Computed Debye temperature, shear modulus, formation energy and longitudinal speed of sound in crystals of four elements

Here we consider 11 crystals of four elements and report their Debye temperature, shear modulus, formation energy and longitudinal speed of sound, which were calculated at the SevenNet-l3i5 level with SevenNet.

```
crystal,structure,elastic Debye temperature (K),shear modulus (GPa),formation energy (eV/atom),longitudinal speed of sound (km/s)
Na6ZnAlSn,C2/m,137.76,4,-0.049,3.065
Cd5HgSe3S3,P3m1,180.17,14,-0.547,3.564
LaTi2SbO6,Cm,402.18,47,-2.605,4.989
Zr2ZnNiGe2,Immm,329.67,48,-0.680,5.039
GaInCu2O5,P6_3/mmc,324.54,29,-1.111,5.477
TaSi3Ge2C2,Pm,346.33,38,0.116,5.506
Al7Co4NiPt2,Pm,347.65,48,-0.745,5.524
ScVSi2S2,P4mm,446.53,43,-0.847,6.378
BaSrNb2O6,P4/mmm,481.44,73,-2.764,6.659
SrTi2PbO6,Fm-3m,540.49,93,-2.716,6.678
CrWMoN3,R32,550.19,132,-0.335,6.782
```

In terms of longitudinal speed of sound, the table spans from Na6ZnAlSn, at 3.065 km/s, up to CrWMoN3, at 6.782 km/s. On the whole, the Debye temperature is higher where the longitudinal speed of sound is higher, although the trend is not strict. Not every pair follows this pattern. Although GaInCu2O5 has a higher longitudinal speed of sound than LaTi2SbO6, 5.477 km/s versus 4.989 km/s, its Debye temperature of 324.54 K is lower than that of LaTi2SbO6, which is 402.18 K.